### Table of band gap and volume per atom for crystals of space group R-3m that contain fluorine

Here we give the band gap and volume per atom of 9 crystals of space group R-3m that contain fluorine. The values come from LDA calculations in SIESTA 5.4.2. Note one point about the mean atomic mass. It is taken from the formula, not calculated.

| crystal | band gap (eV) | volume per atom (Å³) | mean atomic mass (u) |
|---|---|---|---|
| Cd2NF | 0.00 | 13.706 | 64 |
| YAgF4 | 2.05 | 13.659 | 45 |
| NaTlF2 | 2.33 | 15.341 | 66 |
| BaZnF4 | 3.92 | 14.029 | 46 |
| SrCdF4 | 4.13 | 13.882 | 46 |
| NaBiF4 | 4.30 | 14.190 | 51 |
| SrCaF4 | 6.93 | 13.953 | 34 |
| RbYF4 | 7.06 | 15.807 | 42 |
| KYF4 | 7.26 | 14.790 | 34 |

As a rule, the band gap is smaller where the mean atomic mass is higher. The rule does not always hold. Among the departures from this tendency is NaBiF4. Its mean atomic mass of 51 u exceeds the 45 u of YAgF4, whereas its band gap (4.30 eV) is larger than the 2.05 eV found for YAgF4. The band gap ranges from 0.00 eV for Cd2NF to 7.26 eV for KYF4.

LDA usually gives band gaps that are smaller than the measured values.